This table covers 17 films with (100) faces that contain niobium. Its columns give the surface energy and mean nearest-neighbour distance. The numbers come from PET-OMAD-S calculations run in UPET.

| crystal | crystal structure | film | surface energy (J/m²) | mean nearest-neighbour distance (Å) |
|---|---|---|---|---|
| TaNbC2(100) | C2/m | 15.9 Å | 3.3 | 2.171 |
| NbMo2(100) | Fmmm | 6.3 Å | 3.3 | 2.590 |
| NbMo(100) | Cmmm | 11.3 Å | 3.1 | 2.691 |
| Ti5NbN6(100) | C2/m | 4.5 Å | 3.0 | 2.058 |
| Ta5Nb(100) | P2/m | 8.5 Å | 2.7 | 2.700 |
| Hf3NbN4(100) | C2/m | 5.2 Å | 2.7 | 2.079 |
| TaNbAsP(100) | Imm2 | 5.0 Å | 2.6 | 2.478 |
| TaNb(100) | P2_1/m | 11.2 Å | 2.6 | 2.723 |
| Nb8In(100) | I4/mmm | 19.7 Å | 2.5 | 2.770 |
| NbAs(100) | I4_1md | 6.9 Å | 2.3 | 2.555 |
| NbWSi4(100) | C2/m | 16.0 Å | 2.1 | 2.594 |
| NbPd3(100) | I4/mmm | 3.9 Å | 2.1 | 2.630 |
| Nb3Al8(100) | C2/m | 9.2 Å | 2.1 | 2.710 |
| NbAl2Ru(100) | I-4m2 | 3.9 Å | 1.7 | 2.521 |
| Ti3Nb(100) | I4/mmm | 7.8 Å | 1.7 | 2.643 |
| Nb4N3(100) | I4/mmm | 4.4 Å | 1.5 | 2.127 |
| NbAlO4(100) | C2/m | 11.6 Å | 1.4 | 1.864 |

Sorting the crystals by surface energy does not sort them by mean nearest-neighbour distance. No clear link between the two appears here. Let us compare averages. The 3 crystals that contain aluminium have a mean surface energy of 1.7 J/m². The rest have a mean surface energy of 2.5 J/m².